# Basal-plane product of resistivity and mean free path, c-axis Drude plasma energy and volume per atom of crystals of space group P6/mmm, calculated values

This entry collects the basal-plane product of resistivity and mean free path, c-axis Drude plasma energy and volume per atom of 13 crystals of space group P6/mmm. The values are results of PBEsol calculations performed with GPAW.

```
crystal  basal-plane product of resistivity and mean free path (×10⁻¹⁶ Ω m²)  c-axis Drude plasma energy (eV)  volume per atom (Å³)
Li2Pd                                                                   20.5                            7.952                 13.73
LaHg2                                                                   17.2                            6.304                 25.26
NaHg2                                                                   15.5                            7.978                 23.34
YGa2                                                                    13.0                            4.082                 20.31
LiHg2                                                                   12.8                            7.865                 20.78
YB2                                                                     10.2                            4.814                 11.80
CdHg2                                                                    9.8                            9.126                 22.83
LuB2                                                                     9.4                            5.687                 10.89
ScB2                                                                     9.1                            5.416                  9.81
VB2                                                                      7.6                            6.649                  7.72
CrB2                                                                     7.0                            6.263                  7.42
TaB2                                                                     5.9                            9.348                  9.05
MoB2                                                                     5.6                            8.965                  8.62
```

Taken as a whole, the table shows a larger volume per atom for crystals whose basal-plane product of resistivity and mean free path is larger. An exception is found in Li2Pd and CdHg2. The basal-plane product of resistivity and mean free path of Li2Pd is larger (20.5 ×10⁻¹⁶ Ω m² against 9.8 ×10⁻¹⁶ Ω m²), but its volume per atom, at 13.73 Å³, is smaller than that of CdHg2, at 22.83 Å³.

Of the crystals in the table, LaHg2 has the largest volume per atom, at 25.26 Å³, and CrB2 the smallest, at 7.42 Å³. Taking separately the 4 crystals that contain mercury, one obtains a mean volume per atom of 23.05 Å³. The remaining crystals give 11.04 Å³.